In the table that follows, 12 crystals that contain zinc are listed together with their minimum direct gaps. These values were not measured but calculated, with PBEsol in FLEUR. All structures used here had first been relaxed with r2SCAN. No calculation was needed for the mean atomic mass, which was obtained from the formula of each crystal.

| crystal | structure | minimum direct gap (eV) | mean atomic mass (u) |
|---|---|---|---|
| NaZnF3 | Pnma | 3.82 | 29 |
| ZnBeGe2N4 | I-4 | 2.44 | 34 |
| Zn2AlGa3O8 | R-3m | 2.95 | 35 |
| MgZnS2 | I-42d | 2.64 | 38 |
| ZnS | wurtzite | 2.08 | 49 |
| Mg2Zn3TeS4 | R3m | 0.15 | 50 |
| ZnSnP2 | I-42d | 0.76 | 62 |
| ZnSe | wurtzite | 1.22 | 72 |
| MgZn3Te2Se2 | P3m1 | 0.40 | 79 |
| Zn2Pb2Se3S | Pm | 0.98 | 102 |
| Zn2AlAuTe4 | I-42m | 0.66 | 108 |
| ZnCdTe2 | P3m1 | 0.62 | 108 |

Crystals with a larger minimum direct gap tended to have a lower mean atomic mass. One exception was Zn2Pb2Se3S: its minimum direct gap was larger than that of Mg2Zn3TeS4 (0.98 eV against 0.15 eV), yet its mean atomic mass, 102 u, was higher than the 50 u of Mg2Zn3TeS4.